The following table gives the density, bulk modulus and Young's modulus for 11 crystals that contain tungsten. The values are results of PET-OMat-S calculations run in UPET.

```
crystal     structure  density (g/cm³)  bulk modulus (GPa)  Young's modulus (GPa)
Nb6W             Fmmm             9.80              182.17                   70.0
Ti3WSi2Ge2         Pm             7.07              144.89                  151.7
AgPtW2           Pmm2            17.41              239.83                  157.3
Ru3WGe4            R3            10.75              176.25                  184.1
ZrWC             P3m1            10.99              202.48                  234.8
HfW3Si3Ge          Pm            12.00              196.49                  235.6
TiW4             R-3m            16.18              251.78                  236.8
CoIrW3Mo3          R3            14.87              267.44                  267.4
W2MoO9         P4/mmm             5.92              210.68                  323.4
Ta3WMo2N6          P3            12.39              328.13                  347.0
Cr2W3MoN6          R3            12.12              350.00                  547.5
```

Of all crystals listed, Cr2W3MoN6 shows the highest bulk modulus (350.00 GPa). At the other end of the range stands Ti3WSi2Ge2, with 144.89 GPa. As a rule, though not without exceptions, a higher Young's modulus is accompanied by a higher bulk modulus. A counterexample is provided by HfW3Si3Ge and AgPtW2. The former has the higher Young's modulus, 235.6 GPa as opposed to 157.3 GPa, but the lower bulk modulus, 196.49 GPa as opposed to 239.83 GPa. Separating out the 4 crystals that contain molybdenum gives a mean bulk modulus of 289.06 GPa for this subset and 199.13 GPa for the others.